Crystals that contain oxygen: minimum optical phonon frequency, elastic constant C44 and band gap

Each of the 12 crystals that contain oxygen in the table was calculated with vdW-DF-cx in SIESTA 5.4.2, and the rows give the resulting minimum optical phonon frequency, elastic constant C44 and band gap.

| crystal | structure | min. optical phonon at Γ (cm⁻¹) | C44 (GPa) | band gap (eV) |
|---|---|---|---|---|
| ZrO2 | P4_2/nmc | 115.0 | 43 | 3.916 |
| LaAuO3 | cubic perovskite | −135.8 | 15 | 0.000 |
| KLaSn2O6 | P4/mmm | 55.9 | 69 | 0.866 |
| Ba2CuO2F | R-3m | 45.7 | 15 | 2.302 |
| HfO2 | P4_2/nmc | 86.5 | 48 | 4.590 |
| LiBiSO | P4/nmm | 70.9 | 41 | 1.411 |
| ZrO2 | fluorite | 264.4 | 69 | 3.263 |
| Li2TaSbO6 | R3 | 182.7 | 115 | 2.633 |
| SnO2 | fluorite | 325.6 | 15 | 0.000 |
| Pb4Bi2O | I4/mmm | −88.0 | 2 | 0.000 |
| GePbO2 | P4mm | 92.5 | 28 | 0.887 |
| TiO2 | fluorite | 114.7 | 28 | 1.144 |

No crystal here exceeds Li2TaSbO6 in elastic constant C44, which reaches 115 GPa, and none falls below Pb4Bi2O, which comes to 2 GPa. As a rule, where the band gap is larger, the elastic constant C44 is higher too. The band gap of Ba2CuO2F is larger than that of KLaSn2O6, 2.302 eV compared with 0.866 eV, and still its elastic constant C44 is lower: 15 GPa for Ba2CuO2F, 69 GPa for KLaSn2O6.

By convention, the table gives imaginary phonon frequencies as negative values. A structure with an imaginary frequency is not stable in the form in which it was computed.